Crystals of space group R-3m that contain oxygen: elastic constant C44 and minimum direct gap

The table covers 11 crystals of space group R-3m that contain oxygen. Its columns give the elastic constant C44 and minimum direct gap, as calculated with PBE in VASP 6.6.1.

| crystal | C44 (GPa) | minimum direct gap (eV) |
|---|---|---|
| Li2TaCo3O8 | 54 | 0.9 |
| InAgO2 | 12 | 0.9 |
| Ba2TeO | 24 | 1.6 |
| Na2Sn2O3 | 14 | 1.5 |
| LiInO2 | 27 | 2.4 |
| LiAsO2 | 32 | 1.6 |
| LiSbO2 | 20 | 1.2 |
| NaLi6BiO6 | 37 | 1.4 |
| RbLi6BiO6 | 47 | 1.5 |
| LaOF | 54 | 4.3 |
| CsLi6BiO6 | 48 | 1.5 |

In this table, the minimum direct gap and the elastic constant C44 show no clear relation.